# Band gaps for a set of crystals of 5 elements

Below are 10 crystals of 5 elements with their band gaps. The values come from RPBE calculations run in VASP. Before these calculations, the structures had been relaxed with PBEsol. The mean atomic mass is given for reference. It is derived from the formula, not computed.

<table>
<tr><th>crystal</th><th>band gap (eV)</th><th>mean atomic mass (u)</th></tr>
<tr><td>Mg2AlInP2O10 (P2_1)</td><td>4.04</td><td>26</td></tr>
<tr><td>Sc2AlGaSiO8 (Cm)</td><td>3.72</td><td>26</td></tr>
<tr><td>SiGeSnCO8 (Imm2)</td><td>2.22</td><td>30</td></tr>
<tr><td>TiSiGeSnO8 (Imm2)</td><td>1.94</td><td>33</td></tr>
<tr><td>Sc2GaInSiO8 (Cm)</td><td>3.10</td><td>33</td></tr>
<tr><td>MgZn2CdGe2O8 (Imm2)</td><td>1.41</td><td>39</td></tr>
<tr><td>Cs4NaLiSb2Cl12 (I4/mmm)</td><td>1.13</td><td>62</td></tr>
<tr><td>Hf2TiCo3SiGe2 (Pm)</td><td>0.00</td><td>84</td></tr>
<tr><td>Zn2CdHgTe2Se2 (Pm)</td><td>0.34</td><td>107</td></tr>
<tr><td>RbYb2TlSe2S2 (R3m)</td><td>0.00</td><td>107</td></tr>
</table>

In most pairs of crystals, the one with the larger band gap has the lower mean atomic mass. Not every crystal fits. Zn2CdHgTe2Se2 has the larger band gap (0.34 eV, against 0.00 eV for Hf2TiCo3SiGe2) but the higher mean atomic mass (107 u, against 84 u). Splitting the table helps here. The 6 crystals that contain oxygen have a mean band gap of 2.74 eV, the others one of 0.37 eV.